The table below holds 7 crystals of space group Pm that contain nitrogen. Its columns give the band gaps. The values come from calculations with revPBE in GPAW 26.7.0. The geometries come from an earlier relaxation with PBEsol. The column for mean atomic mass comes from the chemical formula alone.

| crystal | band gap (eV) | mean atomic mass (u) |
|---|---|---|
| Si5GeN8 | 4.17 | 23 |
| ScAl2InN4 | 2.33 | 34 |
| Al3Ga5In2N10 | 0.94 | 40 |
| YAl2Ga4InN8 | 1.55 | 41 |
| AlGa2InP2N2 | 0.32 | 46 |
| Ge2SiN4 | 2.97 | 33 |
| NbZn2BiN4 | 0.83 | 61 |

Si5GeN8 has the largest band gap here, 4.17 eV. AlGa2InP2N2 has the smallest, 0.32 eV. The band gap and the mean atomic mass tend to move in opposite directions. A larger band gap mostly comes with a lower mean atomic mass. One exception is YAl2Ga4InN8 against Al3Ga5In2N10. YAl2Ga4InN8 has the larger band gap (1.55 eV against 0.94 eV). Yet its mean atomic mass is higher: 41 u against 40 u. Consider the 3 crystals that contain gallium. Their band gap averages 0.94 eV. For all other crystals, the average is 2.58 eV.